**Computed maximum atomic spin moment, Fermi velocity and degree of spin polarisation near the Fermi level of crystals of two elements**

Here are the calculated maximum atomic spin moment, Fermi velocity and degree of spin polarisation near the Fermi level for 8 crystals of two elements, obtained with PW91 in FLEUR. The structures used here were relaxed beforehand with PBEsol. The mean atomic mass in the table is not a calculated result. It follows from the formula.

| crystal | structure | max. spin moment of an atom (μB) | mean atomic mass (u) | mean Fermi velocity (×10⁵ m/s) | degree of spin polarisation (%) |
|---|---|---|---|---|---|
| Fe2Ni | I4/mmm | 2.43 | 57 | 3.63 | 14 |
| Co2Ru | P-3m1 | 1.37 | 73 | 3.31 | 23 |
| Fe3Pd | R-3m | 2.76 | 68 | 2.99 | 57 |
| Co3Pd | R-3m | 1.80 | 71 | 2.96 | 71 |
| FeCo2 | P-3m1 | 2.29 | 58 | 2.96 | 44 |
| Ni3Pt | Cu3Au type | 0.66 | 93 | 2.59 | 61 |
| TiAu2 | I4/mmm | 0.28 | 147 | 2.27 | 40 |
| Co2W | I4/mmm | 0.24 | 101 | 1.88 | 34 |

Fe2Ni has the highest Fermi velocity in the table (3.63 ×10⁵ m/s). The lowest Fermi velocity belongs to Co2W (1.88 ×10⁵ m/s). As a tendency, a larger maximum atomic spin moment goes with a higher Fermi velocity. Not every pair follows the tendency. FeCo2 has a larger maximum atomic spin moment than Co2Ru (2.29 μB against 1.37 μB), yet its Fermi velocity of 2.96 ×10⁵ m/s is lower than the 3.31 ×10⁵ m/s of Co2Ru. Averaged over the 3 crystals that contain iron, the Fermi velocity is 3.19 ×10⁵ m/s, against 2.60 ×10⁵ m/s for the rest.